Below are formation energy and minimum direct gap for 14 crystals that contain zirconium, as obtained from calculations with r2SCAN in GPAW. Mean atomic mass is given for reference and is fixed by the formula of each crystal.

```
crystal     structure  formation energy (eV/atom)  mean atomic mass (u)  minimum direct gap (eV)
ZrGeTe4        Cmc2_1                       -0.61                112.38                     0.69
Zr3HfSe8           P1                       -1.46                 90.33                     1.06
CaZrNi2Sb2        R3m                       -0.81                 82.03                     0.88
ZrCdCu2Se4      I-42m                       -0.75                 80.83                     1.09
ZrTiSe4         P-4m2                       -1.08                 75.83                     0.32
ZrZnCu2Se4      I-42m                       -0.77                 74.95                     1.01
ZrSnSe2S2          Cm                       -1.03                 72.00                     0.27
ZrTi2Pb3O9         Pm                       -2.58                 63.50                     2.59
BaCaZrHfO6        I-4                       -3.57                 54.31                     4.43
NaLaZrHfO6        I-4                       -3.47                 52.76                     4.44
NaZr2BiO6        P4mm                       -2.77                 51.04                     3.37
NaLaZr2O6        Pmma                       -3.48                 44.03                     4.22
ZrO2         P4_2/nmc                       -3.74                 41.07                     4.77
ZrP2S6           Fdd2                       -0.82                 38.39                     2.43
```

Of all entries, ZrO2 shows the largest minimum direct gap (4.77 eV) and ZrSnSe2S2 the smallest (0.27 eV). Minimum direct gap and formation energy tend to move in opposite directions here. Crystals with a larger minimum direct gap mostly show a lower formation energy.

ZrCdCu2Se4 and ZrTiSe4 do not follow this tendency. ZrCdCu2Se4 has the larger minimum direct gap (1.09 eV against 0.32 eV), but its formation energy is higher (-0.75 eV/atom against -1.08 eV/atom). The comparison of ZrZnCu2Se4 with ZrSnSe2S2 runs against the tendency too: minimum direct gap is 1.01 eV for ZrZnCu2Se4 and 0.27 eV for ZrSnSe2S2, so ZrZnCu2Se4 has the larger minimum direct gap, but formation energy is -0.77 eV/atom for ZrZnCu2Se4 and -1.03 eV/atom for ZrSnSe2S2, which makes it higher for ZrZnCu2Se4. The mean minimum direct gap is 3.97 eV among the 6 crystals that contain oxygen and 0.97 eV among the rest.